# On the band gaps of crystals that contain potassium

Calculations with WC in GPAW yield the band gaps of 8 crystals that contain potassium, which the table collects. The geometries come from an earlier relaxation with PBE. The column of mean atomic mass follows from the chemical formula and was not calculated.

\begin{tabular}{lrr}
\hline
crystal & mean atomic mass (u) & band gap (eV) \\
\hline
KLiNb2O6 (R3) & 33 & 3.979 \\
KGaF4 (I4/mcm) & 31 & 4.622 \\
K4ZnP2 (R-3m) & 41 & 0.898 \\
KLiSnN2 (P-4m2) & 39 & 0.500 \\
K2PdC2 (P-3m1) & 42 & 1.363 \\
K2AgBi (Cmcm) & 99 & 0.709 \\
CsKICl (R3m) & 84 & 3.697 \\
KAu4Sn2 (I4/mcm) & 152 & 0.000 \\
\hline
\end{tabular}

The largest band gap in the table belongs to KGaF4, the smallest band gap to KAu4Sn2. As a tendency, the mean atomic mass is lower in those crystals whose band gap is larger. CsKICl and KLiSnN2 go against this tendency: CsKICl has the larger band gap of the two (3.697 eV against 0.500 eV), yet its mean atomic mass, 84 u, is higher than that of KLiSnN2, 39 u.

The band gaps obtained with WC are typically smaller than those found by measurement.